In the table, 12 crystals of space group Cm are listed together with their volume per atom and density, obtained from PET-OMAD-S calculations performed in UPET 0.3.1. The column of mean atomic mass is given for reference and follows from the formula alone.

| crystal | volume per atom (Å³) | density (g/cm³) | mean atomic mass (u) |
|---|---|---|---|
| Ge2Sb2Te5 | 29.846 | 6.348 | 114.09 |
| Bi2Sb2P3Br3 | 28.915 | 5.709 | 99.41 |
| AlGaIn4As6 | 26.315 | 5.287 | 83.79 |
| HfVSiGe | 15.547 | 8.816 | 82.54 |
| Al2GaSb3 | 28.928 | 4.678 | 81.49 |
| TaVH | 11.047 | 11.669 | 77.63 |
| LiSbSe2 | 23.039 | 5.165 | 71.66 |
| Si7Sn5 | 25.422 | 4.301 | 65.85 |
| PbGeO3 | 15.208 | 7.159 | 65.57 |
| Zn6Cd2SeS7 | 20.925 | 4.565 | 57.53 |
| CaVAsO6 | 14.566 | 3.318 | 29.10 |
| Sc3AlO6 | 11.146 | 3.841 | 25.78 |

- The smallest volume per atom was calculated for TaVH, 11.047 Å³, whereas Ge2Sb2Te5 reaches the largest volume per atom in the set, 29.846 Å³.
- In general, the mean atomic mass is higher where the volume per atom is larger.
- A counterexample is Zn6Cd2SeS7, whose volume per atom (20.925 Å³) is larger than that of TaVH (11.047 Å³) but whose mean atomic mass (57.53 u) is lower than the value for TaVH (77.63 u).
- The volume per atom hardly distinguishes TaVH from Sc3AlO6, at 11.047 Å³ and 11.146 Å³, whereas their mean atomic masses differ markedly, 77.63 u against 25.78 u.